# Table of density, volume per atom and formation energy for crystals of three elements

The density, volume per atom and formation energy of 8 crystals of three elements follow. They were calculated with VASP 6.6.1, using PBEsol. The mean atomic mass is taken directly from the formula.

```
crystal,structure,density (g/cm³),volume per atom (Å³),formation energy (eV/atom),mean atomic mass (u)
Y2Ta2O9,C2/m,6.38,13.68,-2.90,53
GaAlN2,F-43m,4.74,10.92,-1.06,31
Al6Ni5Pd,C2/m,6.39,12.16,-0.70,47
SbS2F,P4_2/mmc,3.07,27.66,-0.18,51
Al6GaIn,Immm,4.10,17.54,0.08,43
Na6CS,Pmmm,1.43,26.34,0.15,23
NbAgRu2,Heusler,11.10,15.07,0.20,101
CoSiC,half-Heusler,5.39,10.17,0.74,33
```

Sorting by formation energy gives no clear order in the mean atomic mass. Of all entries, CoSiC has the highest formation energy: 0.74 eV/atom. At the other end is Y2Ta2O9, with −2.90 eV/atom.